# Values of formation energies across crystals of three elements

This table holds the formation energies for 11 crystals of three elements. None of it is measured: the numbers were computed with PBE+D3(BJ), using VASP. We list the mean atomic mass for reference only, since it comes from the formula and not from the calculations.

| crystal | mean atomic mass (u) | formation energy (eV/atom) |
|---|---|---|
| HfPt2Te6 (C2/m) | 148.2 | -0.446 |
| YSbI6 (R3) | 121.5 | -1.212 |
| GaTlSe2 (P-6m2) | 108.0 | -0.310 |
| PtMoSe4 (P-6m2) | 101.2 | -0.258 |
| Ga2SbAs (P3m1) | 84.0 | -0.160 |
| TaWS4 (C2/m) | 82.2 | -1.047 |
| TaWS4 (Pmma) | 82.2 | -1.047 |
| PtSnS4 (C2/m) | 73.7 | -0.507 |
| TaBiF8 (Cmmm) | 54.2 | -2.746 |
| NbMo3S8 (P-6m2) | 53.1 | -1.035 |
| KH2N (P4_2/ncm) | 13.8 | -0.425 |

No crystal in the table has a formation energy above that of Ga2SbAs (-0.160 eV/atom) or below that of TaBiF8 (-2.746 eV/atom). Knowing the formation energy of a crystal here does not tell you much about its mean atomic mass. Averaged over the 3 crystals that contain tantalum, the formation energy is -1.613 eV/atom, compared with -0.544 eV/atom for the remaining ones.